Crystals of three elements: minimum direct gaps

For 13 crystals of three elements, the minimum direct gaps were calculated with B3LYP in VASP. The results are listed in the table below. Structural relaxation preceded the calculations and was done with r2SCAN. The mean atomic masses are determined by the formulas, not by the calculations.

| crystal | structure | minimum direct gap (eV) | mean atomic mass (u) |
|---|---|---|---|
| In6As5P | P3m1 | 0.8 | 91.2 |
| Ga4SbAs3 | Cm | 0.8 | 78.2 |
| KAg3Se2 | C2/m | 1.3 | 86.8 |
| CdPb3Te4 | Imma | 1.7 | 155.6 |
| TiSnBr6 | Fm-3m | 2.5 | 80.8 |
| PbTiO3 | cubic perovskite | 3.1 | 60.6 |
| Ce2HfO6 | P-3m1 | 3.4 | 61.6 |
| SrCaTe2 | R-3m | 3.8 | 95.7 |
| SrSnO3 | cubic perovskite | 4.2 | 50.9 |
| SnPbO3 | cubic perovskite | 4.4 | 74.8 |
| ZrHf3O8 | Immm | 5.7 | 62.9 |
| Li3VO4 | Pnma | 5.8 | 17.0 |
| RbClO3 | R3m | 7.3 | 33.8 |

As a rule, a higher mean atomic mass goes with a smaller minimum direct gap, though not in every case. The tendency does not hold for SrCaTe2 and Ga4SbAs3. The mean atomic mass of SrCaTe2, 95.7 u, is higher than that of Ga4SbAs3, 78.2 u, but its minimum direct gap, 3.8 eV, is larger than the 0.8 eV of Ga4SbAs3. Among the 7 crystals that contain oxygen, the minimum direct gap averages 4.8 eV, and among the others it averages 1.8 eV.